Mean nearest-neighbour distance and net spin moment per atom for a set of crystals of two elements

In the table below, 9 crystals of two elements are listed together with their mean nearest-neighbour distance and net spin moment per atom, which were calculated with PBEsol using VASP 6.6.1.

```
crystal  structure  mean nearest-neighbour distance (Å)  net moment per atom (μB)
Fe3Cu5        P4mm                                 2.49                     0.948
Ni2Pt        P-3m1                                 2.49                     0.558
CrGa4         Immm                                 2.45                     0.362
CoAg3         Cmmm                                 2.64                     0.416
VS       rock salt                                 2.41                     0.790
VO2           Pbcn                                 1.85                     0.333
FeNi2         Pmmm                                 2.45                     1.267
Co3Pb2        R-3m                                 2.54                     0.737
Fe3Ni        Fm-3m                                 2.43                     2.110
```

The smallest mean nearest-neighbour distance is obtained for VO2, with 1.85 Å, and the largest for CoAg3, with 2.64 Å. The values of the mean nearest-neighbour distance and of the net spin moment per atom show no evident relation to each other in this table. The mean nearest-neighbour distance is nearly the same for FeNi2 and Fe3Ni, at 2.45 Å and 2.43 Å. Their net spin moment per atom, however, is 1.267 μB and 2.110 μB.